### Calculated longitudinal speed of sound and band gap of crystals that contain sulfur

Calculated values of longitudinal speed of sound and band gap for 9 crystals that contain sulfur are collected in the table. All calculations used PBEsol and were run in VASP.

| crystal | structure | longitudinal speed of sound (km/s) | band gap (eV) |
|---|---|---|---|
| CdPb3Se2S2 | I4/mmm | 3.551 | 0.00 |
| Zn3Te2S | P3m1 | 4.099 | 0.37 |
| SnS | rock salt | 4.458 | 0.00 |
| Zn4TeSeS2 | Pmm2 | 4.595 | 1.11 |
| MgZn2Cd3S6 | C2 | 4.734 | 1.59 |
| K2Y2S3O | Pm | 4.930 | 2.19 |
| ScCuS2 | I-42d | 5.151 | 1.09 |
| SrHfS3 | cubic perovskite | 5.214 | 0.49 |
| La4SeSO4 | C2/m | 5.304 | 2.63 |

Crystals with a higher longitudinal speed of sound tend to have a larger band gap as well. One departure from this trend concerns SrHfS3 and MgZn2Cd3S6. Although the longitudinal speed of sound of SrHfS3 is higher (5.214 km/s versus 4.734 km/s), its band gap is smaller (0.49 eV versus 1.59 eV).